# Calculated energy above the bulk, band gap, mean nearest-neighbour distance and layer spacing of sheets that contain sulfur

For 9 sheets that contain sulfur, the energy above the bulk, band gap, mean nearest-neighbour distance and layer spacing were calculated with r2SCAN+D3(BJ)-ATM, using the unnamed code, and are collected in the table that follows.

| crystal | form | energy above the bulk (J/m²) | band gap (eV) | mean nearest-neighbour distance (Å) | layer spacing (Å) |
|---|---|---|---|---|---|
| Li3AlGa2S6 | 3 layers | 0.247 | 2.657 | 2.3185 | 5.15 |
| ZnIn2S4 | 2 layers | 0.604 | 0.000 | 2.4210 | 12.45 |
| BiSbS3 | 2 layers | 0.221 | 0.972 | 2.6035 | 9.34 |
| Sn4Se5S3 | 3 layers | 0.261 | 1.062 | 2.6355 | 6.19 |
| NbReMoS6 | 2 layers | 0.319 | 0.867 | 2.3993 | 6.25 |
| ZrHfS4 | 2 layers | 0.271 | 1.480 | 2.5460 | 5.91 |
| TaS2 | 5 layers | 0.333 | 0.000 | 2.4677 | 6.20 |
| TaWS4 | 2 layers | 0.359 | 0.000 | 2.4209 | 6.13 |
| WS2 | 3 layers | 0.332 | 1.343 | 2.4058 | 6.27 |

The energy above the bulk and the band gap tend to move in opposite directions: where the energy above the bulk is higher, the band gap is mostly smaller. The tendency does not hold in every case. Compare ZrHfS4 and BiSbS3: the former has the higher energy above the bulk (0.271 J/m² against 0.221 J/m²), but its band gap is larger (1.480 eV against 0.972 eV). The highest energy above the bulk in the table belongs to ZnIn2S4 (0.604 J/m²), the lowest to BiSbS3 (0.221 J/m²).